For 13 crystals that contain selenium we calculated the band gaps with RPBE in GPAW 26.7.0, and the table collects those values. Just so it's clear, the relaxation of the structures was done earlier, with PBE. The mean atomic mass is set by the formula alone, and the calculations don't enter into it.

| crystal | structure | mean atomic mass (u) | band gap (eV) |
|---|---|---|---|
| Li3LaSeC | P3m1 | 41.8 | 1.68 |
| Mg3ZnSe2S2 | I4/mmm | 45.0 | 0.28 |
| Co2SeC | Pmn2_1 | 52.2 | 0.00 |
| MnCu2SnSe2S2 | P-42_1m | 65.4 | 0.00 |
| ZnSe | P4_2/mnm | 72.2 | 1.45 |
| K2NaNb3Se9 | P3m1 | 72.7 | 0.19 |
| FeNiTeSe | P3m1 | 80.3 | 0.00 |
| NbAsSe4 | Cmmm | 80.6 | 0.00 |
| ZnCdSe2 | R3m | 83.9 | 0.77 |
| PdSe2 | Pa-3 | 88.1 | 0.00 |
| CsAlTeSe | Fmmm | 91.6 | 2.26 |
| Mn5PbTe5Se | P3m1 | 99.9 | 0.00 |
| Pb2SeS | P4/mmm | 131.4 | 0.40 |

Compare ZnSe and K2NaNb3Se9. Their mean atomic mass is nearly the same, 72.2 u and 72.7 u, but their band gap differs clearly, 1.45 eV against 0.19 eV. Mean atomic mass and band gap don't seem to be connected in any clear way for these crystals.